Calculated volume per atom, Poisson's ratio, bulk modulus and elastic constant C44 across crystals that contain phosphorus

For 11 crystals that contain phosphorus, we calculate the volume per atom, Poisson's ratio, bulk modulus and elastic constant C44 with SevenNet-l3i5+D3(BJ), running the calculations in SevenNet, and collect the results in the table below.

| crystal | structure | volume per atom (Å³) | Poisson's ratio | bulk modulus (GPa) | C44 (GPa) |
|---|---|---|---|---|---|
| P2O3 | Fd-3m | 17.190 | 0.2647 | 7.54 | 5.7 |
| PBr3 | P6_3 | 33.697 | 0.2786 | 7.72 | 4.7 |
| Ga2AsP | P-4m2 | 21.375 | 0.2924 | 71.70 | 45.6 |
| Al2In3As3P2 | R3m | 25.078 | 0.2966 | 63.32 | 25.9 |
| In2AsP | P-4m2 | 27.048 | 0.2996 | 60.46 | 32.4 |
| Al4GaP5 | I-4 | 20.189 | 0.3044 | 92.35 | 57.8 |
| PCl3 | P6_3 | 30.131 | 0.3165 | 6.14 | 2.9 |
| Al2AsP | P-4m2 | 21.372 | 0.3179 | 87.84 | 50.2 |
| Zn2PI | R3m | 24.707 | 0.3389 | 41.14 | 6.1 |
| Zn2PBr | P3m1 | 23.439 | 0.3502 | 39.15 | 5.3 |
| InBiPCl | R3m | 27.098 | 0.3840 | 37.37 | 14.0 |

No crystal here has a bulk modulus above that of Al4GaP5, 92.35 GPa, and none falls below that of PCl3, 6.14 GPa. Crystals with a higher elastic constant C44 mostly have a higher bulk modulus as well. Compare P2O3 with PBr3. The elastic constant C44 is higher for P2O3, 5.7 GPa against 4.7 GPa, and still the bulk modulus of P2O3 is lower: 7.54 GPa against 7.72 GPa. In the series Al2AsP 87.84 GPa, Ga2AsP 71.70 GPa, In2AsP 60.46 GPa, only one element changes, moving down a group of the periodic table, and the bulk modulus falls at every step.